Calculated c-axis Drude plasma energy, elastic constant C44 and Grüneisen parameter of crystals that contain tellurium

Using VASP at the PBEsol level, the c-axis Drude plasma energy, elastic constant C44 and Grüneisen parameter were worked out for 6 crystals that contain tellurium, as the table shows.

| crystal | structure | c-axis Drude plasma energy (eV) | C44 (GPa) | Grüneisen parameter at 300 K |
|---|---|---|---|---|
| PdTe | NiAs type | 6.857 | 21.3 | 2.2 |
| AgSbTe2 | R-3m | 4.072 | 30.5 | 2.3 |
| AgInTe2 | R-3m | 5.293 | 32.0 | 2.2 |
| CoTe | NiAs type | 5.043 | 54.0 | 2.2 |
| YTe | WC type | 3.392 | 62.1 | 1.5 |
| ScTe | NiAs type | 3.731 | 68.3 | 1.5 |

The c-axis Drude plasma energy and the elastic constant C44 tended to move in opposite directions in this table. A counterexample came from AgInTe2 and AgSbTe2: with 5.293 eV the c-axis Drude plasma energy of AgInTe2 was higher than the 4.072 eV of AgSbTe2, but its elastic constant C44 of 32.0 GPa was higher than 30.5 GPa. At one end of the range was PdTe, with a c-axis Drude plasma energy of 6.857 eV. At the other was YTe, with 3.392 eV.